The table contains 8 crystals of space group R-3m together with their band gaps, which were calculated with LDA in Quantum ESPRESSO 7.5. The atomic positions and cell shapes came from an earlier relaxation with r2SCAN+rVV10. The mean atomic mass followed from the formula and was therefore not one of the calculated results.

```
crystal,mean atomic mass (u),band gap (eV)
PbSb2Te4,137.3,0.24
GaS,50.9,1.34
BS,21.4,1.80
SnSb2Te4,124.7,0.21
NiCl2,43.2,0.60
Pb4Sb2Te2S5,114.4,0.16
InS,73.4,0.53
AlS,29.5,1.26
```

- BS came out with the largest band gap, 1.80 eV, and Pb4Sb2Te2S5 with the smallest band gap, 0.16 eV.
- Crystals with a larger band gap tended to have a lower mean atomic mass.
- An exception to this was PbSb2Te4: its band gap (0.24 eV) was larger than that of Pb4Sb2Te2S5 (0.16 eV), but its mean atomic mass (137.3 u) was higher than that of Pb4Sb2Te2S5 (114.4 u).
- Going down the group in the series BS 1.80 eV, AlS 1.26 eV, GaS 1.34 eV, InS 0.53 eV, the band gap neither rose nor fell all the way.
- The mean band gap was 0.20 eV for the 3 crystals that contain tellurium and 1.11 eV for the remaining ones.

As a rule, LDA gives band gaps that are smaller than those measured.